The table lists the density and band gap of 10 crystals that contain oxygen, calculated with PBE in VASP. The mean atomic mass is not a calculated result. It follows from the formula.

| crystal | density (g/cm³) | band gap (eV) | mean atomic mass (u) |
|---|---|---|---|
| PbO (Pbcm) | 8.47 | 2.3 | 111.6 |
| In2Te2O (P6_3/mmc) | 6.78 | 0.0 | 100.2 |
| SnPbO2 (Pmma) | 7.13 | 1.0 | 89.5 |
| Sn2TeO2 (Cmmm) | 5.54 | 0.0 | 79.4 |
| CdSn2O3 (P6_3/mcm) | 6.93 | 0.0 | 66.3 |
| Ge2SbO3 (P4/mmm) | 5.53 | 0.0 | 52.5 |
| Ga2SnO4 (P6_322) | 4.97 | 2.6 | 46.0 |
| ZrO2 (Pbcm) | 5.99 | 3.8 | 41.1 |
| MnO (R-3m) | 5.13 | 0.9 | 35.5 |
| Al2O (Fmmm) | 2.51 | 0.0 | 23.3 |

In this table, the density and the band gap show no clear relation.

With PBE, calculated volumes tend to be slightly too large. The densities are correspondingly slightly too low.